Results for antimony-doped crystals that contain tin: distance to the site's neighbours and change in volume per atom

I ran PET-OMAD-S calculations in UPET 0.3.1 for 9 antimony-doped crystals that contain tin, and the table gives the resulting distance to the site's neighbours and change in volume per atom.

```
crystal    crystal structure                      defect  mean distance to neighbours (Å)  change in volume (%)
GeSn             zinc blende  Sb-doped, cell of 32 atoms                             2.69                   0.5
Sn3PbTe4               Pm-3m  Sb-doped, cell of 32 atoms                             3.09                  -0.7
Si2GeSn                P-4m2  Sb-doped, cell of 32 atoms                             2.73                   2.0
MoSn3S8                 R-3m  Sb-doped, cell of 24 atoms                             2.56                   3.3
PtSn2               fluorite  Sb-doped, cell of 24 atoms                             2.82                   0.5
Ge11Sn5                 Pmm2  Sb-doped, cell of 32 atoms                             2.69                   0.5
Sn4As3P                Pm-3m  Sb-doped, cell of 32 atoms                             2.85                   0.2
CuAg5Sn2                  Pm  Sb-doped, cell of 32 atoms                             2.95                   0.5
Si3Ge3Sn2                 Cm  Sb-doped, cell of 32 atoms                             2.72                   1.8
```

The change in volume per atom ranged from -0.7 % for Sb-doped Sn3PbTe4 up to 3.3 % for Sb-doped MoSn3S8. The change in volume per atom and the distance to the site's neighbours tended to move in opposite directions: where the change in volume per atom was larger, the distance to the site's neighbours was mostly smaller. Sb-doped Si2GeSn and Sb-doped GeSn did not fit this. The change in volume per atom of Sb-doped Si2GeSn was larger (2.0 % against 0.5 %), but its distance to the site's neighbours was larger, 2.73 Å against 2.69 Å.